## Mean nearest-neighbour distance and density of crystals that contain lithium

Below are the mean nearest-neighbour distance and density of 7 crystals that contain lithium. None of these numbers are measured. They come from PBEsol calculations done in CP2K 2026.2. The mean atomic mass column comes from the chemical formula alone, not from the calculations.

| crystal | structure | mean nearest-neighbour distance (Å) | mean atomic mass (u) | density (g/cm³) |
|---|---|---|---|---|
| LiSbTe2 | R-3m | 3.0173 | 96 | 5.662 |
| KLiTe | P4/nmm | 3.0672 | 58 | 3.268 |
| BaLiH3 | cubic perovskite | 2.1407 | 29 | 3.957 |
| LiNi3Cu3Ge | Amm2 | 2.4779 | 56 | 8.226 |
| KLiS | P4/nmm | 2.7258 | 26 | 2.054 |
| CsLiI2 | P-3m1 | 3.2720 | 98 | 4.166 |
| Li2GeTeO6 | R3 | 1.9552 | 31 | 4.780 |

The mean nearest-neighbour distance is largest for CsLiI2, with 3.2720 Å, and smallest for Li2GeTeO6, with 1.9552 Å. In most cases, a crystal whose mean atomic mass is higher also has a mean nearest-neighbour distance that is larger. The trend does not hold everywhere. Li2GeTeO6 has a higher mean atomic mass than KLiS (31 u vs. 26 u), and still its mean nearest-neighbour distance (1.9552 Å) is smaller than that of KLiS (2.7258 Å).